# Crystals that contain sodium: density and mean nearest-neighbour distance

The table holds calculated density and mean nearest-neighbour distance of 6 crystals that contain sodium. Method: SevenNet-l3i5. Program: SevenNet.

| crystal | density (g/cm³) | mean nearest-neighbour distance (Å) |
|---|---|---|
| KNaCo4Se4 (C2/m) | 5.27 | 2.5258 |
| Na6CO (P-6m2) | 1.94 | 2.4939 |
| Na2TaNbO6 (P4/m) | 5.58 | 2.1080 |
| Na2SiO3 (Cmc2_1) | 2.54 | 1.8632 |
| NaInSe2 (R-3m) | 4.95 | 2.8623 |
| Na7InO4 (Cmmm) | 2.69 | 2.3077 |

Sorting by mean nearest-neighbour distance gives no clear order in the density. NaInSe2 has the largest mean nearest-neighbour distance in the table, 2.8623 Å. The smallest mean nearest-neighbour distance belongs to Na2SiO3, with 1.8632 Å.